The values of mean nearest-neighbour distance and elastic constant C13 in this table are calculated, not measured. They come from PBEsol runs in VASP for 8 crystals of space group P6_3/mmc that contain tin.

| crystal | mean nearest-neighbour distance (Å) | C13 (GPa) |
|---|---|---|
| SrAlSn | 2.93 | 25.4 |
| Ni2Sn | 2.50 | 79.7 |
| SrInSn | 3.05 | 23.4 |
| V2SnC | 2.24 | 126.8 |
| LiAuSn | 2.80 | 37.6 |
| SiSn | 2.47 | 28.4 |
| Li2MgSn | 2.80 | 0.3 |
| Ti2Sn | 2.73 | 46.7 |

In this table, the mean nearest-neighbour distance tends to be smaller where the elastic constant C13 is higher. Compare Ti2Sn with SiSn. The elastic constant C13 of Ti2Sn is higher, at 46.7 GPa versus 28.4 GPa. Its mean nearest-neighbour distance, at 2.73 Å versus 2.47 Å, is larger all the same. Of all entries, V2SnC shows the highest elastic constant C13 (126.8 GPa). The lowest elastic constant C13 belongs to Li2MgSn (0.3 GPa).